# Survey of volume per atom and density across crystals that contain phosphorus

This table gives the volume per atom and density of 8 crystals that contain phosphorus. The values are results of calculations with PBEsol in SIESTA. The mean atomic mass depends only on the formula. It is therefore not an outcome of the calculations.

```
crystal            volume per atom (Å³)  density (g/cm³)  mean atomic mass (u)
Ba2ZnBiP (Ima2)                    32.1              6.0                116.00
Ga2PN (R3m)                        15.8              4.8                 46.11
In3SbP2 (Imm2)                     28.7              5.1                 88.03
Ta2NbP3 (P-62m)                    17.6              8.6                 91.29
La2P (I4/mmm)                      26.7              6.4                102.93
MgRuP2 (R3m)                       20.5              3.8                 46.83
NiMoP2 (P6_3/mmc)                  13.2              6.8                 54.15
AlGa4As2P3 (Cm)                    21.6              4.2                 54.86
```

On the whole, the volume per atom is larger where the mean atomic mass is higher. This is a tendency, not a law. Ta2NbP3 is an exception. Its mean atomic mass is higher than that of AlGa4As2P3 (91.29 u against 54.86 u). Yet its volume per atom, 17.6 Å³, is smaller than that of AlGa4As2P3, 21.6 Å³.

Of all entries, Ba2ZnBiP has the largest volume per atom (32.1 Å³). At the other end stands NiMoP2, with 13.2 Å³. A similar mean atomic mass does not imply a similar volume per atom. For NiMoP2 the values are 54.15 u and 13.2 Å³. For AlGa4As2P3 they are 54.86 u and 21.6 Å³.